The table lists the electron affinity, minimum direct gap and ionisation energy of 18 films with (001) faces, calculated with PBE in GPAW.

```
crystal          crystal structure                     film  electron affinity (eV)  minimum direct gap (eV)  ionisation energy (eV)
GeSnO4(001)                 P2_1/c                    7.5 Å                    6.60                     0.87                     7.4
PtSiS(001)                   P2_13                    5.8 Å                    4.63                     1.16                     5.5
OsS2(001)                     Pa-3                   11.3 Å                    4.57                     0.38                     4.9
BiSeCl(001)                   Pnma                    7.8 Å                    4.27                     1.85                     6.0
YVO4(001)                   I4_1/a                    5.7 Å                    4.26                     3.06                     7.3
HfTiO4(001)                 P2_1/c                   10.4 Å                    4.04                     2.53                     6.6
Ge(001)                    diamond         12.8 Å, H-capped                    4.00                     0.65                     4.6
Si3Ge(001)                    P2/m         20.3 Å, H-capped                    3.79                     0.58                     4.4
Sc2InN3(001)                     –  14 Å, In at the surface                    3.75                     0.29                     4.0
Na4SnS4(001)               P-42_1c                    3.5 Å                    3.50                     2.15                     5.6
Ca3Sn2Br10(001)                  –  11 Å, Sn at the surface                    3.29                     3.00                     6.2
Ca3Pb2Br10(001)                  –  11 Å, Pb at the surface                    3.10                     3.13                     6.1
CsGaS2(001)                   C2/c                   16.6 Å                    2.58                     2.66                     5.2
HfO2(001)                   rutile                    6.4 Å                    2.27                     4.24                     6.4
CaBr2(001)                       –  11 Å, Ca at the surface                    2.18                     4.20                     6.4
NaCl(001)                rock salt                    5.6 Å                    1.81                     5.02                     6.8
Rb3B3H8F4(001)                   –   10 Å, F at the surface                    1.05                     5.34                     6.3
KF(001)                  rock salt                   16.3 Å                    0.80                     5.18                     6.0
```

- Where the minimum direct gap is larger, the electron affinity is mostly smaller.
- PtSiS(001) and Sc2InN3(001) go against this tendency. The minimum direct gap of PtSiS(001) is larger (1.16 eV against 0.29 eV), yet its electron affinity is larger: 4.63 eV against 3.75 eV.
- Rb3B3H8F4(001) has the largest minimum direct gap, 5.34 eV, while Sc2InN3(001) has the smallest, 0.29 eV.